We now look at 18 crystals that contain oxygen. Their band gaps, as given below, come from r2SCANh calculations carried out in VASP. All structures had first been relaxed with PBE, and the calculations were then done on those structures. We should keep in mind that the mean atomic mass comes from the formula alone, not from the calculations.

| crystal | structure | mean atomic mass (u) | band gap (eV) |
|---|---|---|---|
| ZrHf2GeO8 | Amm2 | 54.07 | 3.78 |
| HgSO4 | F-43m | 49.44 | 3.00 |
| Li2NbCo3O8 | R-3m | 29.40 | 2.87 |
| Li3VO4 | Pmn2_1 | 16.97 | 5.19 |
| BaWO4 | I4_1/a | 64.19 | 6.02 |
| Hf3TiO8 | C222 | 59.28 | 4.32 |
| ScGaBi2O6 | R3 | 62.86 | 4.15 |
| Li2TaNbO6 | R3 | 38.37 | 4.74 |
| MoO3 | P6/mmm | 35.99 | 0.77 |
| BaTiO3 | R3m | 46.64 | 3.71 |
| MgZnSn2O6 | R3 | 42.31 | 3.05 |
| ZrHf2MoO8 | Amm2 | 56.01 | 2.69 |
| La2LuAlO6 | Pm | 57.58 | 4.54 |
| HfTiPb2O6 | Pmm2 | 73.68 | 3.50 |
| Zr2TiPb3O9 | Cm | 66.39 | 4.02 |
| GeSnO3 | Amm2 | 47.87 | 2.20 |
| ZrHfO4 | P-4m2 | 55.62 | 5.68 |
| HfSiO4 | P6_3mc | 45.10 | 6.15 |

For this set of crystals, the mean atomic mass and the band gap vary without any clear link between them. ZrHf2MoO8 and ZrHfO4 have nearly the same mean atomic mass (56.01 u and 55.62 u), yet their values of band gap differ clearly: 2.69 eV against 5.68 eV. The largest band gap in the table belongs to HfSiO4 (6.15 eV). The smallest band gap belongs to MoO3 (0.77 eV).